## Crystals that contain silver, calculated maximum zone-centre phonon frequency without LO shift and volume per atom

The table below lists the maximum zone-centre phonon frequency without LO shift and volume per atom of 13 crystals that contain silver, calculated with PBEsol in VASP 6.6.1.

| crystal | max. phonon at Γ, no LO shift (cm⁻¹) | volume per atom (Å³) |
|---|---|---|
| Ca2AgIO6 (Fm-3m) | 632 | 13.59 |
| RbAgO (P4/nmm) | 575 | 24.87 |
| NaAgO (I4/mmm) | 514 | 16.93 |
| AlAgSe2 (R-3m) | 372 | 22.78 |
| AlCuAgPt (Pmmm) | 256 | 14.18 |
| HfTiAg (I4mm) | 248 | 18.20 |
| NiAg (WC type) | 242 | 13.59 |
| MgAg3 (Cu3Au type) | 227 | 16.98 |
| Cu2AgPt (Pmm2) | 220 | 13.86 |
| Ag2Ru (antifluorite) | 192 | 18.97 |
| InAg3 (P-3m1) | 169 | 18.18 |
| CuAgBr2 (R-3m) | 145 | 20.43 |
| AgCl (CsCl type) | 77 | 18.45 |

Although their volumes per atom were close, 16.93 Å³ for NaAgO and 16.98 Å³ for MgAg3, the maximum zone-centre phonon frequency without LO shift differed clearly: 514 cm⁻¹ against 227 cm⁻¹. We found no clear connection between the volume per atom and the maximum zone-centre phonon frequency without LO shift of these crystals.